Table of volume per atom, band gap and density for crystals of space group Cmmm that contain fluorine

For 13 crystals of space group Cmmm that contain fluorine, the volume per atom, band gap and density were calculated with PBE in VASP 6.6.1. The results are listed in the table below.

```
crystal    volume per atom (Å³)  band gap (eV)  density (g/cm³)
RbK3F4                     20.9           5.77            2.773
MgFeF4                     11.9           0.00            3.620
LiNiF4                     10.7           0.00            3.677
MgCoF4                     11.7           0.55            3.771
Na2CeTe2F                  31.9           0.00            3.990
Na2PrTe2F                  31.8           0.00            4.012
MnZnF4                     12.9           1.22            4.211
MgCdF4                     13.7           4.08            4.308
ZnCdF4                     14.1           2.93            4.976
Nb3O7F                     12.3           1.62            5.026
CoPdF4                     13.2           0.00            5.069
Sb3O7F                     12.4           0.00            6.018
Ta3O7F                     12.4           2.26            8.218
```

Sorted by band gap, the crystals show no systematic order in volume per atom.